# Results for point defects in crystals that contain indium: distance to the site's neighbours and change in volume per atom

The table lists the distance to the site's neighbours and change in volume per atom of 11 point defects in crystals that contain indium. All values were calculated with PBE in GPAW.

```json
[
  {"crystal": "InS", "crystal structure": "Pnnm", "defect": "25% As", "mean distance to neighbours (Å)": 2.659, "change in volume (%)": 10.9},
  {"crystal": "AlGaIn2Sb4", "crystal structure": "P3m1", "defect": "Pb-doped, cell of 32 atoms", "mean distance to neighbours (Å)": 2.950, "change in volume (%)": 1.1},
  {"crystal": "GaInCu2Se4", "crystal structure": "I-4", "defect": "Ge-doped, cell of 32 atoms", "mean distance to neighbours (Å)": 2.588, "change in volume (%)": 0.9},
  {"crystal": "Al2Ga3InAs6", "crystal structure": "P3m1", "defect": "Ge-doped, cell of 48 atoms", "mean distance to neighbours (Å)": 2.547, "change in volume (%)": 0.8},
  {"crystal": "InTe", "crystal structure": "I4/mcm", "defect": "6.25% Br", "mean distance to neighbours (Å)": 2.824, "change in volume (%)": 0.6},
  {"crystal": "GaIn2As3", "crystal structure": "P3m1", "defect": "Ge-doped, cell of 36 atoms", "mean distance to neighbours (Å)": 2.594, "change in volume (%)": 0.5},
  {"crystal": "In2CuAgTe4", "crystal structure": "I-4", "defect": "Cd-doped, cell of 32 atoms", "mean distance to neighbours (Å)": 2.836, "change in volume (%)": -0.7},
  {"crystal": "GaIn2Sb3", "crystal structure": "P3m1", "defect": "8.33% Si", "mean distance to neighbours (Å)": 2.652, "change in volume (%)": -0.8},
  {"crystal": "InAs", "crystal structure": "zinc blende", "defect": "12.5% Mg", "mean distance to neighbours (Å)": 2.610, "change in volume (%)": -1.2},
  {"crystal": "In3Pd5", "crystal structure": "Pbam", "defect": "16.7% Al", "mean distance to neighbours (Å)": 2.857, "change in volume (%)": -2.4},
  {"crystal": "GaIn3Sb4", "crystal structure": "Cm", "defect": "25% S", "mean distance to neighbours (Å)": 2.648, "change in volume (%)": -4.1}
]
```

In distance to the site's neighbours, Pb-doped AlGaIn2Sb4 leads the table with 2.950 Å. Ge-doped Al2Ga3InAs6 comes last with 2.547 Å. Here the distance to the site's neighbours does not follow the change in volume per atom in any clear pattern. Split the table in two. The 3 crystals that contain arsenic average 2.584 Å in distance to the site's neighbours. The others average 2.752 Å.